Results for crystals of space group Pnma that contain hydrogen: mean nearest-neighbour distance and density

The table below lists the mean nearest-neighbour distance and density of 6 crystals of space group Pnma that contain hydrogen, which I calculated with PET-OMAD-S in UPET 0.3.1. The column with the mean atomic mass needs no calculation, since the formula already fixes it.

| crystal | mean nearest-neighbour distance (Å) | mean atomic mass (u) | density (g/cm³) |
|---|---|---|---|
| MgH2 | 1.99 | 8.77 | 1.797 |
| Li2HClO | 1.62 | 13.27 | 1.518 |
| CaH2 | 2.27 | 14.03 | 2.046 |
| SrH2 | 2.44 | 29.88 | 3.483 |
| BaH2 | 2.63 | 46.45 | 4.367 |
| PbHBrO | 1.77 | 76.03 | 6.804 |

Broadly, I see density and mean atomic mass rising and falling together here, in the sense that a higher density tends to come with a higher mean atomic mass. I would point to MgH2 and Li2HClO as a case that goes against this. Although MgH2 has the higher density (1.797 g/cm³, compared with 1.518 g/cm³), its mean atomic mass (8.77 u) is lower than that of Li2HClO (13.27 u). Why is Li2HClO the less dense one despite its heavier atoms? Its volume per atom of 14.5 Å³ exceeds the 8.1 Å³ of MgH2, and that outweighs the extra mass. If we sort the table by density, Li2HClO comes at one end with 1.518 g/cm³ and PbHBrO at the other with 6.804 g/cm³. Consider MgH2 1.797 g/cm³, CaH2 2.046 g/cm³, SrH2 3.483 g/cm³, BaH2 4.367 g/cm³. Each step replaces an element by the next one down the same group, and each step raises the density.